**Crystals of space group I-42m, computed effective electron mass, minimum direct gap and lattice parameter c**

Below are 8 crystals of space group I-42m. For each, effective electron mass, minimum direct gap and lattice parameter c were calculated with r2SCAN+SOC, using the unnamed code.

| crystal | electron mass (mₑ) | minimum direct gap (eV) | c (Å) |
|---|---|---|---|
| VAg3O4 | 0.67 | 1.1 | 9.813 |
| Na3VO4 | 2.40 | 4.5 | 9.469 |
| Hf3SnO8 | 0.70 | 4.5 | 10.490 |
| CdAg2SiTe4 | 0.08 | 0.4 | 12.700 |
| ZrHf3O8 | 0.92 | 5.1 | 10.420 |
| VCu3O4 | 0.59 | 0.5 | 8.931 |
| Mg2GaAgTe4 | 0.16 | 1.5 | 12.472 |
| Hf3TiO8 | 3.02 | 4.0 | 10.408 |

Hf3TiO8 has the largest effective electron mass in the table, 3.02 mₑ. The smallest effective electron mass belongs to CdAg2SiTe4, with 0.08 mₑ. Where the minimum direct gap is larger, the effective electron mass is mostly larger too. ZrHf3O8 and Hf3TiO8 break the trend. The minimum direct gap is larger for ZrHf3O8 (5.1 eV) than for Hf3TiO8 (4.0 eV). The effective electron mass is smaller for ZrHf3O8 (0.92 mₑ) than for Hf3TiO8 (3.02 mₑ). Of the crystals in the table, 3 contain silver. Mean effective electron mass of this group: 0.30 mₑ. Mean effective electron mass of the others: 1.53 mₑ.